## Calculated work function, density of states near the Fermi level, surface energy and maximum atomic spin moment across films with (10-11) faces

The table below lists the work function, density of states near the Fermi level, surface energy and maximum atomic spin moment of 6 films with (10-11) faces, all calculated with PBE in VASP 6.6.1.

```
crystal        crystal structure   film  work function (eV)  DOS within 0.2 eV of the Fermi level (states/eV per atom)  surface energy (J/m²)  max. spin moment of an atom (μB)
NiPd(10-11)                 R-3m  7.0 Å                4.92                                                      1.718                  1.532                             0.851
Ni4Pd(10-11)                R-3m  6.7 Å                4.76                                                      1.699                  1.892                             0.828
Ni2Cu3(10-11)               R-3m  4.4 Å                4.74                                                      0.958                  1.853                             0.533
AlCo(10-11)                 R-3m  4.7 Å                4.48                                                      0.623                  1.257                             1.475
Al4Co(10-11)                R-3m  7.3 Å                4.26                                                      0.618                  1.083                             0.749
FeCu4(10-11)                R-3m  6.6 Å                4.45                                                      0.542                  1.630                             2.743
```

In most cases, the crystals with a higher density of states near the Fermi level also show a larger work function. Counterexample: Al4Co(10-11), density of states near the Fermi level 0.618 states/eV per atom, work function 4.26 eV, against FeCu4(10-11), density of states near the Fermi level 0.542 states/eV per atom, work function 4.45 eV. The density of states near the Fermi level is higher for Al4Co(10-11), the work function smaller.